**Table of estimated Vickers hardness, lattice parameter c and elastic constant C12 for crystals with the wurtzite structure**

For 13 crystals with the wurtzite structure, we report the estimated Vickers hardness, lattice parameter c and elastic constant C12 as obtained from calculations with PET-MAD-S 1.6, run in UPET.

| crystal | estimated Vickers hardness (GPa) | c (Å) | C12 (GPa) |
|---|---|---|---|
| InSb | 3.08 | 7.6140 | 32 |
| GaSb | 4.79 | 7.1410 | 32 |
| InAs | 4.05 | 7.0862 | 42 |
| InP | 4.50 | 6.8522 | 50 |
| GaAs | 6.08 | 6.6065 | 41 |
| SiGe | 7.40 | 6.4784 | 53 |
| AlP | 7.29 | 6.3554 | 54 |
| GaP | 7.60 | 6.3414 | 51 |
| InN | 8.24 | 5.7100 | 112 |
| BP | 23.90 | 5.2980 | 73 |
| GaN | 16.52 | 5.1860 | 127 |
| SiC | 25.90 | 5.0530 | 104 |
| BN | 56.77 | 4.2091 | 127 |

Looking at the elastic constant C12 and the lattice parameter c side by side, one tends to fall as the other rises: a higher elastic constant C12 mostly comes with a smaller lattice parameter c. One departure from this trend is InAs: its elastic constant C12 of 42 GPa is higher than that of GaAs (41 GPa), yet its lattice parameter c, 7.0862 Å, is larger than the 6.6065 Å of GaAs. The elastic constant C12 decreases throughout the series BP 73 GPa, AlP 54 GPa, GaP 51 GPa, InP 50 GPa, in which only one element changes, going down its group. Splitting the table into the 3 crystals that contain nitrogen and all others gives mean elastic constants C12 of 122 GPa and 53 GPa, respectively.